For 7 films with (111) faces, the table gives the ionisation energy and minimum direct gap, as calculated with PBEsol in ABINIT.

| crystal | crystal structure | film | ionisation energy (eV) | minimum direct gap (eV) |
|---|---|---|---|---|
| Mg2Ge(111) | antifluorite | 18.4 Å | 3.3 | 0.8 |
| C(111) | diamond | 12.3 Å, H-capped | 3.5 | 2.8 |
| Li2O(111) | antifluorite | 10.6 Å | 4.0 | 3.1 |
| Li2Se(111) | antifluorite | 10.3 Å | 4.6 | 3.2 |
| Si(111) | diamond | 15.7 Å, H-capped | 4.7 | 1.6 |
| Li2Te(111) | antifluorite | 3.7 Å | 4.8 | 3.1 |
| CaCl2(111) | fluorite | 7.6 Å | 7.3 | 5.2 |

In most cases, the crystal with the higher ionisation energy also has the larger minimum direct gap. This does not hold for Si(111) and Li2O(111). The ionisation energy of Si(111), 4.7 eV, exceeds the 4.0 eV of Li2O(111), but the minimum direct gap of Si(111) is smaller: 1.6 eV against 3.1 eV. The minimum direct gap is largest for CaCl2(111) (5.2 eV) and smallest for Mg2Ge(111) (0.8 eV).